Crystals of space group R3m that contain selenium: formation energy and band gap

The 10 crystals of space group R3m that contain selenium in the table come with their formation energy and band gap. These are PBE results from VASP 6.6.1. Mean atomic masses were not calculated. They were taken from the formulas.

| crystal | formation energy (eV/atom) | mean atomic mass (u) | band gap (eV) |
|---|---|---|---|
| MgCd3SeS3 | -0.816 | 67.09 | 0.97 |
| Zn5TeSe2S2 | -0.654 | 67.66 | 0.24 |
| Cd5TeSe2S2 | -0.568 | 91.17 | 0.00 |
| Ga4CdAs4Se | -0.381 | 77.00 | 0.00 |
| AlAuSeS | -0.341 | 83.75 | 0.00 |
| In4CdAs4Se | -0.308 | 95.03 | 0.00 |
| Hg7Te5Se2 | -0.164 | 157.15 | 0.00 |
| Cu5Se2S3 | -0.156 | 57.19 | 0.00 |
| Hg5TeSe2S2 | -0.141 | 135.26 | 0.00 |
| Hg5SeS4 | -0.135 | 121.02 | 0.00 |

Of all entries, Hg5SeS4 has the highest formation energy, -0.135 eV/atom. MgCd3SeS3 has the lowest one, -0.816 eV/atom. Where the band gap is larger, the formation energy is usually lower. The 3 crystals that contain mercury have a mean formation energy of -0.147 eV/atom. The others average -0.461 eV/atom. In the series Zn5TeSe2S2 -0.654 eV/atom, Cd5TeSe2S2 -0.568 eV/atom, Hg5TeSe2S2 -0.141 eV/atom, each heavier element gives a larger value of formation energy.